Here we have 8 crystals of three elements. Their elastic constant C13, estimated Vickers hardness and Debye temperature were computed with PBEsol, using the unnamed code.

```
crystal	C13 (GPa)	estimated Vickers hardness (GPa)	elastic Debye temperature (K)
Ge3Sn3N8 (R-3m)	90	17.32	590.8
Ga6AsN5 (P31m)	79	13.07	533.8
GaIn5N6 (P31m)	91	9.04	402.3
AlGa4P5 (R3m)	42	7.76	447.1
Ga3In2P5 (R3m)	40	6.29	360.9
Ga4In3As7 (R3m)	33	5.01	279.6
AlGa3Sb4 (P-4m2)	38	4.65	262.1
In7Sb3As4 (R3m)	29	3.35	210.2
```

For the elastic constant C13, the extremes are GaIn5N6 (91 GPa) and In7Sb3As4 (29 GPa). There is a clear tendency in the table for a higher elastic constant C13 to come with a higher estimated Vickers hardness. The tendency does not hold for GaIn5N6 compared with Ge3Sn3N8. Although the elastic constant C13 of GaIn5N6 is higher, at 91 GPa against 90 GPa, its estimated Vickers hardness of 9.04 GPa is lower than the 17.32 GPa of Ge3Sn3N8.